# Calculated change in volume per atom and distance to the site's neighbours for point defects in crystals that contain selenium

For 20 point defects in crystals that contain selenium, change in volume per atom and distance to the site's neighbours were calculated with CHGNet 0.3.0 in the chgnet package. The table sums up what came out.

| crystal | crystal structure | defect | change in volume (%) | mean distance to neighbours (Å) |
|---|---|---|---|---|
| Cd4TeSe3 | Pmm2 | 12.5% Al | -3.1 | 2.40 |
| MgHg2Te2Se | P3m1 | 25% Ag | -2.1 | 2.72 |
| Cu2ZnSnSe4 | I-4 | V-doped, cell of 32 atoms | -1.9 | 2.41 |
| Cd4Se3S | R3m | Ga-doped, cell of 32 atoms | -1.4 | 2.39 |
| PbSe | rock salt | 6.25% Hf | -1.1 | 2.74 |
| Sn2Pb3Se4S | Cm | 16.7% In | -1.0 | 2.91 |
| SnPbTeSe | R3m | 25% Sb | -0.8 | 3.22 |
| CdSe | wurtzite | Mg-doped, cell of 36 atoms | -0.5 | 2.62 |
| ZnSe | wurtzite | 25% Fe, +2% biaxial strain in the (0001) plane | -0.4 | 2.49 |
| CdSeO3 | Pnma | 4.17% N | 0.2 | 1.73 |
| ZnCd2Te2Se | Imm2 | Mg-doped, cell of 30 atoms | 0.8 | 2.72 |
| Cd4SeS3 | P-43m | Cl-doped, cell of 32 atoms | 0.9 | 2.82 |
| GeSnTeSe | R3m | Au-doped, cell of 28 atoms | 1.0 | 2.55 |
| SnPbSeS | Pmm2 | 12.5% P | 1.1 | 2.91 |
| MnZn5Se6 | Pmm2 | Te-doped, cell of 24 atoms | 2.0 | 2.70 |
| RuSe2 | Pnnm | 6.25% I | 2.1 | 2.75 |
| Cd2SeS | R-3m | I-doped, cell of 28 atoms | 2.6 | 3.17 |
| Zn3SeS2 | Cm | 12.5% Sb | 2.8 | 2.56 |
| Cd6SeS5 | P3m1 | 20% As | 3.1 | 2.69 |
| Zn4CdSe5 | R3m | 20% Sb | 3.4 | 2.65 |

We could not find any clear link between change in volume per atom and distance to the site's neighbours in these results. The change in volume per atom is largest for Zn4CdSe5 with 20% Sb, at 3.4 %, and smallest for Cd4TeSe3 with 12.5% Al, at -3.1 %.